# Effective electron mass, minimum direct gap and effective hole mass of crystals that contain oxygen

This section reports calculated effective electron mass, minimum direct gap and effective hole mass for 13 crystals that contain oxygen. All values come from r2SCAN calculations carried out in VASP. Note on method: the structures were relaxed with PBEsol ahead of, and independently of, the calculations reported here.

| crystal | structure | electron mass (mₑ) | minimum direct gap (eV) | hole mass (mₑ) |
|---|---|---|---|---|
| CuBiSeO | P4/nmm | 0.2 | 0.78 | 0.6 |
| PbZrO3 | P4mm | 0.3 | 3.04 | 0.6 |
| GaInBi2O6 | P-6m2 | 0.4 | 2.32 | 1.3 |
| YbYAl2O6 | P-3m1 | 0.4 | 4.76 | 1.2 |
| AlBiO3 | R-3c | 0.4 | 3.12 | 1.0 |
| Na3LiAl4O8 | C2 | 0.5 | 4.56 | 2.5 |
| CuRhO2 | R-3m | 0.6 | 1.49 | 2.1 |
| HfO2 | rutile | 0.8 | 4.55 | 1.9 |
| Hf2GeO6 | P-3m1 | 0.9 | 2.81 | 1.0 |
| CaTeO3 | P2_1/m | 1.0 | 3.21 | 3.4 |
| BaTi2O5 | C2 | 1.1 | 3.00 | 2.8 |
| LiCoSeO | R3m | 2.1 | 1.34 | 3.5 |
| Li4Ti2SiSnO10 | P-4m2 | 2.1 | 4.06 | 1.6 |

As a rule, though not without exceptions, the crystals with a larger effective electron mass are also those with a larger effective hole mass. Hf2GeO6 and Na3LiAl4O8 illustrate an exception: the effective electron mass of Hf2GeO6 (0.9 mₑ) is larger than that of Na3LiAl4O8 (0.5 mₑ), but the effective hole mass of Hf2GeO6 (1.0 mₑ) is smaller than that of Na3LiAl4O8 (2.5 mₑ). Splitting the table, the 3 entries that contain lithium average 1.6 mₑ in effective electron mass, compared with 0.6 mₑ for the others.